In what follows, 8 sheets that contain zinc are compared by their energy above the bulk and ionisation energy, all calculated with r2SCAN+D3(BJ) in VASP 6.6.1.

| crystal | form | energy above the bulk (J/m²) | ionisation energy (eV) |
|---|---|---|---|
| ZnGeCl6 | single layer | 0.19 | 8.03 |
| MgZnI4 | single layer | 0.20 | 6.56 |
| ZnCdBr2Cl2 | single layer | 0.20 | 7.57 |
| Zn3CdCl8 | 2 layers | 0.22 | 8.16 |
| TiZnAs2S8 | 2 layers | 0.30 | 6.17 |
| ZnPS3 | 2 layers | 0.31 | 6.30 |
| Zn2PBr | 2 layers | 0.31 | 4.13 |
| ZnCdH4O4 | single layer | 0.61 | 4.31 |

As a rule, the energy above the bulk tends to be lower where the ionisation energy is higher. One exception is Zn3CdCl8: its ionisation energy is higher than that of MgZnI4 (8.16 eV against 6.56 eV), yet its energy above the bulk, 0.22 J/m², is higher than that of MgZnI4, 0.20 J/m².

Of the crystals listed, ZnCdH4O4 has the highest energy above the bulk, 0.61 J/m², and ZnGeCl6 the lowest, 0.19 J/m². On average, the energy above the bulk is 0.20 J/m² for the 3 crystals that contain chlorine, against 0.35 J/m² for the rest.